### Results for films with (010) faces: mean nearest-neighbour distance and surface energy

We ran PET-MAD-S 1.6+D3(BJ) calculations in UPET for 10 films with (010) faces, and the table shows the resulting mean nearest-neighbour distance and surface energy.

| crystal | crystal structure | film | mean nearest-neighbour distance (Å) | surface energy (J/m²) |
|---|---|---|---|---|
| Li3Zn2SbO6(010) | C2/m | 9.0 Å | 1.9936 | 1.397 |
| ZnCdSb3I(010) | Cc | 5.0 Å | 2.7088 | 0.439 |
| SrF2(010) | Pnma | 5.7 Å | 2.3609 | 0.874 |
| AlIn2As2P(010) | Cm | 8.3 Å | 2.4409 | 0.824 |
| SiGeO4(010) | Cmmm | 9.2 Å | 1.7911 | 1.594 |
| AlGa5P6(010) | Cm | 11.5 Å | 2.3283 | 1.029 |
| Sb2Te2Se(010) | C2/m | 6.3 Å | 2.7137 | 0.431 |
| LaAs2(010) | P2_1/c | 6.8 Å | 2.6742 | 0.836 |
| ScInN2(010) | Pna2_1 | 7.0 Å | 2.0590 | 1.801 |
| ZnCd2Te3(010) | Imm2 | 6.7 Å | 2.6872 | 0.442 |

The highest surface energy in this set belongs to ScInN2(010) (1.801 J/m²). The lowest belongs to Sb2Te2Se(010) (0.431 J/m²). As a rule of thumb for this set, the higher the surface energy, the smaller the mean nearest-neighbour distance, with some exceptions. One exception is LaAs2(010). Its surface energy is higher than that of AlIn2As2P(010) (0.836 J/m² against 0.824 J/m²), yet its mean nearest-neighbour distance is larger (2.6742 Å against 2.4409 Å).